The table below lists the density, Young's modulus and mean nearest-neighbour distance of 16 crystals that contain germanium, calculated with PET-OMat-S+D3(BJ) in UPET.

\begin{tabular}{lrrrr}
\hline
crystal & structure & density (g/cm³) & Young's modulus (GPa) & mean nearest-neighbour distance (Å) \\
\hline
Cs2GePbI6 & Fm-3m & 4.8 & 25.05 & 3.242 \\
Cs3LiGe4 & Pnma & 4.2 & 16.91 & 3.000 \\
HfPtGe & half-Heusler & 12.9 & 160.39 & 2.651 \\
Zr2Pt2SiGe & R3m & 9.8 & 167.37 & 2.623 \\
Ga3TlGe4Te4 & Cm & 5.9 & 49.67 & 2.554 \\
TiPdGe & half-Heusler & 7.4 & 148.04 & 2.551 \\
Ga2CdGeAs4 & I-42m & 5.4 & 77.22 & 2.476 \\
GeSnS4 & P2/m & 4.1 & 55.57 & 2.461 \\
Cd2Ge2AsP3 & C2 & 4.9 & 86.13 & 2.400 \\
Ge3SnS8 & I-42m & 3.6 & 43.98 & 2.263 \\
SrAlGeH & P3m1 & 4.2 & 103.52 & 2.120 \\
Hf5GeN8 & R-3m & 10.1 & 200.75 & 2.081 \\
Si2GeSn3C4 & P1 & 5.8 & 217.10 & 2.039 \\
Zn2GeSnN4 & Pc & 6.3 & 203.68 & 1.939 \\
Si3GeC4 & P3m1 & 4.0 & 411.83 & 1.890 \\
Si5GeN8 & Pm & 3.6 & 280.60 & 1.740 \\
\hline
\end{tabular}

The highest Young's modulus in the table belongs to Si3GeC4, at 411.83 GPa. The lowest belongs to Cs3LiGe4, at 16.91 GPa. A higher Young's modulus generally goes together with a smaller mean nearest-neighbour distance in this table. Comparing HfPtGe with Ge3SnS8 gives a counterexample. The Young's modulus is higher for HfPtGe (160.39 GPa against 43.98 GPa), while the mean nearest-neighbour distance is larger (2.651 Å against 2.263 Å). Taking the 4 crystals that contain silicon as a group gives a mean Young's modulus of 269.23 GPa, compared with 97.58 GPa for the rest of the table.